Calculation of electron affinity and band gap for films that contain sulfur

The electron affinity and band gap of 11 films that contain sulfur were obtained from LDA calculations performed with Quantum ESPRESSO and are collected in the table.

| crystal | crystal structure | film | electron affinity (eV) | band gap (eV) |
|---|---|---|---|---|
| MgZn2S3(010) | Cc | 11.5 Å | 3.6 | 2.6 |
| ZnS(10-10) | wurtzite | 6.5 Å | 3.7 | 2.3 |
| MgZn3CdS5(11-20) | R3m | 7.7 Å | 3.9 | 2.4 |
| FeS2(001) | – | 8 Å, S at the surface | 4.7 | 0.4 |
| Mg3ZnS4(110) | P4/mmm | 12.7 Å | 4.2 | 1.2 |
| NaAlSeS(11-20) | R3m | 16.2 Å | 3.3 | 1.8 |
| CdHgSeS(11-20) | P3m1 | 8.4 Å | 4.7 | 1.2 |
| Mg2CdHg2Te3S2(010) | Cm | 8.7 Å | 4.3 | 1.5 |
| Zr2HfS6(11-20) | P-3m1 | 9.3 Å | 5.0 | 0.4 |
| Pb5SeS4(110) | I4/mmm | 8.8 Å | 3.9 | 0.7 |
| Sc2SeS2(100) | I-4m2 | 7.6 Å | 5.4 | 0.5 |

Among the crystals listed, the electron affinity is largest for Sc2SeS2(100), at 5.4 eV, and smallest for NaAlSeS(11-20), at 3.3 eV. Where the electron affinity is larger, the band gap is mostly smaller. Mg2CdHg2Te3S2(010) goes against this: its electron affinity is larger than that of Pb5SeS4(110) (4.3 eV against 3.9 eV), yet its band gap is larger (1.5 eV against 0.7 eV). Averaged over the 4 crystals that contain zinc, the electron affinity is 3.9 eV. For the remaining crystals, the average is 4.5 eV.